**The volume per atom, elastic constant C11 and bulk modulus of crystals of space group P6_3/mmc**

Below are calculated values for 17 crystals of space group P6_3/mmc. The table gives the volume per atom, elastic constant C11 and bulk modulus, computed with PBEsol in VASP.

| crystal | volume per atom (Å³) | C11 (GPa) | bulk modulus (GPa) |
|---|---|---|---|
| WN2 | 9.44 | 608 | 380 |
| ScAl3C3 | 11.52 | 378 | 174 |
| Ti3Ga | 15.67 | 195 | 128 |
| InAgO2 | 14.66 | 171 | 124 |
| YAgO2 | 16.13 | 178 | 117 |
| GaCuSe2 | 22.43 | 71 | 60 |
| BaIn2P2 | 27.23 | 98 | 54 |
| Pb3BPO3 | 17.78 | 137 | 52 |
| Na2Pt | 20.57 | 60 | 34 |
| Li2MgSn | 21.26 | 89 | 32 |
| HgP2 | 21.56 | 115 | 31 |
| Li2MgPb | 22.06 | 78 | 29 |
| SrMg2 | 30.45 | 50 | 27 |
| La | 34.12 | 56 | 27 |
| BaMg2 | 32.36 | 43 | 23 |
| Rb3As | 41.84 | 20 | 12 |
| CsNa2 | 53.93 | 8 | 5 |

The elastic constant C11 ranges from 8 GPa for CsNa2 to 608 GPa for WN2. As a tendency, the elastic constant C11 is lower in crystals whose volume per atom is larger. BaIn2P2 and Na2Pt break the tendency. With 27.23 Å³, BaIn2P2 has a larger volume per atom than Na2Pt, which has 20.57 Å³. Yet the elastic constant C11 of BaIn2P2, 98 GPa, is higher than that of Na2Pt, 60 GPa.